For this exercise we took 10 crystals that contain calcium and calculated their band gaps with HSE06@PBE, using GPAW. The results are in the table. As a first step, done beforehand, the crystal structures had been relaxed with PBEsol. The column with the mean atomic mass was taken from the formulas, not from the calculations.

| crystal | mean atomic mass (u) | band gap (eV) |
|---|---|---|
| CaAgTeF (P4/nmm) | 73.6 | 2.304 |
| Ca2Zn2S3O (Pmm2) | 40.4 | 2.691 |
| Ca4TeSe3 (Pm-3m) | 65.6 | 2.832 |
| CaSe (rock salt) | 59.5 | 3.074 |
| SrCaSn2O6 (Amm2) | 46.1 | 3.222 |
| Ca2Nb2O7 (Fd-3m) | 34.4 | 3.704 |
| Ca2OsH6 (Fm-3m) | 30.7 | 4.035 |
| CaZr2PbO6 (Amm2) | 52.6 | 4.382 |
| CaSnF4 (R-3m) | 39.1 | 4.525 |
| SrCaF4 (Fd-3m) | 33.9 | 9.077 |

When we sorted the crystals by mean atomic mass, the band gap mostly went the other way: where the mean atomic mass was higher, the band gap was usually smaller. The trend did not hold for every pair. CaSe had the higher mean atomic mass (59.5 u against 40.4 u), yet its band gap (3.074 eV) was larger than that of Ca2Zn2S3O (2.691 eV).